## Crystals with the wurtzite structure: elastic constant C44, elastic constant C12 and lattice parameter c

This table gives 9 crystals with the wurtzite structure with their elastic constant C44, elastic constant C12 and lattice parameter c, calculated in SevenNet 0.13.0 with SevenNet-0+D3(BJ).

```
crystal  C44 (GPa)  C12 (GPa)   c (Å)
CdTe          7.33       36.1  7.5597
MgTe          8.00       29.7  7.4796
CdSe         10.08       46.1  7.0920
CdS          11.50       53.8  6.7861
ZnSe         19.50       53.9  6.5824
InN          41.96       98.2  5.7573
ZnO          33.52      122.6  5.2660
GaN          76.21      145.7  5.2066
AlN          99.14      155.6  4.9737
```

The elastic constant C44 of AlN, 99.14 GPa, is the highest in the table. That of CdTe, 7.33 GPa, is the lowest. Crystals with a higher elastic constant C44 mostly have a smaller lattice parameter c, with some exceptions. Compare InN and ZnO. InN has a higher elastic constant C44 (41.96 GPa vs 33.52 GPa), but its lattice parameter c is larger: 5.7573 Å vs 5.2660 Å. Crystals that contain nitrogen (3 of them) average 72.44 GPa in elastic constant C44. The others average 14.99 GPa. Down the group, elastic constant C44 falls at each step: AlN 99.14 GPa, GaN 76.21 GPa, InN 41.96 GPa.